### Results for crystals of space group P-4m2 that contain oxygen: formation energies

The table lists the formation energies of 9 crystals of space group P-4m2 that contain oxygen, calculated with PBE in Quantum ESPRESSO. The mean atomic mass in the table was not a calculated result but followed from the formula.

| crystal | formation energy (eV/atom) | mean atomic mass (u) |
|---|---|---|
| ZrW3O8 | -2.060 | 64 |
| Hf3TiO8 | -3.270 | 59 |
| HfSn3O8 | -1.965 | 55 |
| Hf2TiNbO8 | -3.024 | 52 |
| ZrHf2SiO8 | -2.951 | 50 |
| ZrSn3O8 | -1.970 | 48 |
| Zn5CuO6 | -1.222 | 41 |
| InCuH2O2 | -0.515 | 35 |
| CuAgH2O2 | -0.380 | 34 |

In general, the mean atomic mass was lower where the formation energy was higher. Against this, ZrW3O8 had a higher formation energy than Hf2TiNbO8 (-2.060 eV/atom and -3.024 eV/atom), while its mean atomic mass was higher (64 u and 52 u). HfSn3O8 and ZrHf2SiO8 did not follow the tendency either. Although HfSn3O8 had the higher formation energy, -1.965 eV/atom to -2.951 eV/atom, its mean atomic mass of 55 u was higher than the 50 u found for ZrHf2SiO8. CuAgH2O2 had the highest formation energy, at -0.380 eV/atom, and Hf3TiO8 the lowest, at -3.270 eV/atom.